The table below gives the minimum optical phonon frequency, volume per atom and maximum zone-centre phonon frequency without LO shift of 15 crystals of space group Pmc2_1, which I calculated with MACE-MPA-0 in MACE 0.3.16. Unlike the other columns, the mean atomic mass is fixed by the formula.

\begin{tabular}{lrrrr}
\hline
crystal & min. optical phonon at Γ (cm⁻¹) & volume per atom (Å³) & max. phonon at Γ, no LO shift (cm⁻¹) & mean atomic mass (u) \\
\hline
ScTaGa2Ag2 & 63 & 17.8 & 221.9 & 96.85 \\
SrSc2NbO6 & 104 & 12.3 & 636.0 & 36.64 \\
LiInSnO4 & 43 & 12.1 & 646.0 & 43.50 \\
VPt2Si3 & 49 & 14.5 & 355.1 & 87.56 \\
CrRuAs2 & 83 & 15.2 & 225.9 & 75.73 \\
CoCuSi2 & 120 & 12.3 & 343.1 & 44.66 \\
TiVO4 & 18 & 17.0 & 877.8 & 27.13 \\
InBPN & 60 & 14.5 & 659.6 & 42.65 \\
ScTaGa2Ni2 & 44 & 15.0 & 261.8 & 80.46 \\
GaAlSb2 & 45 & 29.8 & 285.6 & 85.06 \\
AlNi2As & 105 & 13.7 & 309.2 & 54.82 \\
ZrNiSi2 & 60 & 15.0 & 326.5 & 51.52 \\
YNbO4 & 84 & 12.8 & 719.5 & 40.97 \\
MgZnSe2 & 46 & 25.5 & 266.9 & 61.91 \\
NbGaO4 & -48 & 12.8 & 740.9 & 37.77 \\
\hline
\end{tabular}

The maximum zone-centre phonon frequency without LO shift is highest for TiVO4 and lowest for ScTaGa2Ag2. On the whole, the maximum zone-centre phonon frequency without LO shift falls as the mean atomic mass rises, though not for every pair. VPt2Si3 goes against this. Its mean atomic mass is higher than that of MgZnSe2 (87.56 u against 61.91 u), yet its maximum zone-centre phonon frequency without LO shift is higher (355.1 cm⁻¹ against 266.9 cm⁻¹). Among the 5 entries that contain oxygen, the maximum zone-centre phonon frequency without LO shift averages 724.0 cm⁻¹. The remaining crystals average 325.6 cm⁻¹. Negative values in the phonon frequency table stand for imaginary frequencies. Where one appears, I take it to mean that the structure is unstable as given.